**Transverse speed of sound and shear modulus, calculated for crystals that contain gallium**

For each of 9 crystals that contain gallium, the table gives the transverse speed of sound and shear modulus as calculated with PET-MAD-S 1.6 in UPET.

| crystal | structure | transverse speed of sound (km/s) | shear modulus (GPa) |
|---|---|---|---|
| Al2GaB3N6 | P31m | 5.950 | 141.4 |
| Sc2AlGaN4 | Imm2 | 5.631 | 156.6 |
| Sc3GaC | Pm-3m | 4.732 | 91.0 |
| Al2Ga3InN6 | Pm | 4.381 | 105.0 |
| AlGaMo6 | Pm-3 | 3.596 | 119.2 |
| Al5GaSb2As4 | Pmm2 | 2.910 | 35.2 |
| Ga2SbAs | R3m | 2.522 | 34.4 |
| GaSb | wurtzite | 2.402 | 31.4 |
| NaLiGa2Te4 | P-42c | 1.513 | 10.1 |

Al2GaB3N6 has the highest transverse speed of sound (5.950 km/s), while NaLiGa2Te4 has the lowest transverse speed of sound (1.513 km/s). The shear modulus and the transverse speed of sound broadly move together: crystals with a higher shear modulus generally have a higher transverse speed of sound.

Compare AlGaMo6 with Sc3GaC: the shear modulus is 119.2 GPa against 91.0 GPa, so higher for AlGaMo6, while the transverse speed of sound of AlGaMo6 is lower, 3.596 km/s against 4.732 km/s. The mean transverse speed of sound is 5.321 km/s over the 3 crystals that contain nitrogen and 2.946 km/s over the remainder.